### Carbon interstitials and their defect formation energy and maximum shift of a host atom

We calculated the defect formation energy and maximum shift of a host atom of 14 carbon interstitials with PET-MAD-S 1.6, using UPET, and the results are collected in the table.

```
crystal,crystal structure,defect,defect formation energy (eV),max. shift of a host atom (Å)
Nb3S4,P6_3/m,"C interstitial, cell of 29 atoms",2.34,1.01
NbB2,P6/mmm,"C interstitial, cell of 25 atoms",5.76,0.20
Hf2TiC3,P-3m1,"C interstitial, cell of 25 atoms",2.73,0.41
Hf2S,P6_3/mmc,"C interstitial, cell of 25 atoms",-1.86,0.09
ZrHfTiN3,P3m1,"C interstitial, cell of 25 atoms",4.03,1.24
Al3Cu2,P-3m1,"C interstitial, cell of 31 atoms",2.23,0.36
TaNbAl6,C2/m,"C interstitial, cell of 25 atoms",1.43,0.11
Al4CuRu,P4/mmm,"C interstitial, cell of 25 atoms",0.72,0.21
Si4GeC3,Amm2,"C interstitial, cell of 49 atoms",3.26,0.92
LaB6,Pm-3m,"C interstitial, cell of 29 atoms",3.89,0.54
ZrHf2NbN4,Cmmm,"C interstitial, cell of 33 atoms",6.93,0.43
TaC,P6_3mc,"C interstitial, cell of 33 atoms",2.10,1.54
Au,I4/mmm,"C interstitial, +1.6% biaxial strain in the (001) plane, cell of 28 atoms",4.36,0.09
WN,wurtzite,"C interstitial, cell of 37 atoms",1.52,1.41
```

Of all the crystals listed, the C interstitial in ZrHf2NbN4 has the highest defect formation energy (6.93 eV) and the C interstitial in Hf2S the lowest (-1.86 eV). Between the maximum shift of a host atom and the defect formation energy there is no clear relation in this table. All defects here are neutral. Their energies are given for atoms exchanged with the pure elements.